# Computed lattice parameter a and formation energy of crystals of space group Cmme that contain oxygen

Listed below are 8 crystals of space group Cmme that contain oxygen together with their lattice parameter a and formation energy. These quantities were computed with MACE-MPA-0, and the calculations were run in MACE 0.3.16.

| crystal | a (Å) | formation energy (eV/atom) |
|---|---|---|
| Y3TaO7 | 7.411 | -3.306 |
| LiCuO | 5.858 | -1.141 |
| NaAuO | 7.197 | -0.821 |
| InCuO | 6.036 | -0.541 |
| InAgO | 6.292 | -0.378 |
| CuAgO | 5.929 | -0.354 |
| InAuO | 6.479 | -0.333 |
| InAg3O2 | 6.384 | -0.274 |

The values of the lattice parameter a span the interval between 5.858 Å, found for LiCuO, and 7.411 Å, found for Y3TaO7. The lattice parameter a does not follow the formation energy in any recognizable way across the crystals listed. A comparison of averages gives a mean lattice parameter a of 5.941 Å for the 3 crystals that contain copper, against 6.753 Å for all other entries.